Computed values for films with (100) faces: net spin moment per atom, ionisation energy and electron affinity

These are my PBE results from Quantum ESPRESSO 7.5 for 6 films with (100) faces, listing the net spin moment per atom, ionisation energy and electron affinity of each.

| crystal | crystal structure | film | net moment per atom (μB) | ionisation energy (eV) | electron affinity (eV) |
|---|---|---|---|---|---|
| MnCdS2(100) | Pmn2_1 | 8.2 Å | 1.2 | 5.0 | 4.1 |
| TiBrCl(100) | P4/nmm | 11.5 Å | 0.7 | 4.5 | 3.9 |
| AlFeF5(100) | Immm | 7.2 Å | 0.6 | 4.7 | 4.5 |
| MgNiF4(100) | Cmmm | 13.2 Å | 0.3 | 7.0 | 6.6 |
| NbVO4(100) | Imm2 | 4.0 Å | 0.3 | 4.2 | 4.0 |
| MgCu2O3(100) | Pmmn | 8.1 Å | 0.0 | 4.6 | 4.4 |

As a rough trend, the entries with a higher ionisation energy also have a larger electron affinity. I'd point to MnCdS2(100) and AlFeF5(100) as one exception. The ionisation energy is 5.0 eV for MnCdS2(100) and 4.7 eV for AlFeF5(100), while the electron affinity is 4.1 eV for MnCdS2(100) and 4.5 eV for AlFeF5(100), so the electron affinity of MnCdS2(100) is smaller despite its higher ionisation energy.